We calculated the band gaps of 13 crystals that contain nitrogen with HSEsol, using the unnamed code. The results are given in the table. The crystal structures had been relaxed beforehand with rVV10. The mean atomic mass is not a calculated result. It follows from the formula.

```
crystal    structure  mean atomic mass (u)  band gap (eV)
Al2B2SbN3      P-6m2                    30            0.0
Ga2IN           P3m1                    70            0.0
GaB3Sb2N2       Pmm2                    47            0.0
Ga2BrN          P3m1                    58            0.3
GaB3As2N2       Pmm2                    35            0.7
Al2B2PN3       P-6m2                    19            0.7
GaB3P2N2        Pmm2                    24            1.1
Al2B2P3N       P-6m2                    23            1.6
AlBN2             Cm                    16            1.9
AlBN2           P3m1                    16            3.0
AlB2N3          Amm2                    15            3.8
AlBN2          P-6m2                    16            4.2
AlB5N6         P-6m2                    14            4.6
```

In general, a higher mean atomic mass goes with a smaller band gap, with some exceptions. The tendency does not hold for Ga2BrN and Al2B2SbN3. Although the mean atomic mass of Ga2BrN is higher (58 u against 30 u), its band gap is larger (0.3 eV against 0.0 eV).